Below are the density and maximum zone-centre phonon frequency without LO shift of 11 crystals that contain tin. The calculations used PBE as implemented in VASP.

```
crystal            density (g/cm³)  max. phonon at Γ, no LO shift (cm⁻¹)
NiCu2Sn (F-43m)               9.04                                 195.1
SnBi (rock salt)              8.42                                  73.6
Si2Ge3Sn (Cc)                 4.49                                 383.8
SiGe2SnO8 (C2)                3.54                                1015.3
SnPbO3 (R32)                  8.04                                 567.6
Al2Sn (CdI2 type)             4.57                                 272.3
SnPbO2 (R3m)                  7.75                                 414.2
In2NiSn (Heusler)             7.65                                 111.0
SrSn2PbO6 (I-42m)             7.52                                 697.4
BaSnP2O8 (C2/m)               4.18                                1128.7
SnPb3O (Pm-3m)                9.52                                  64.0
```

Of all entries, SnPb3O has the highest density (9.52 g/cm³) and SiGe2SnO8 the lowest density (3.54 g/cm³). There is a tendency for the maximum zone-centre phonon frequency without LO shift to be lower when the density is higher. SnPbO3 and Al2Sn go against this tendency. SnPbO3 has the higher density (8.04 g/cm³ against 4.57 g/cm³), yet its maximum zone-centre phonon frequency without LO shift is higher: 567.6 cm⁻¹ against 272.3 cm⁻¹.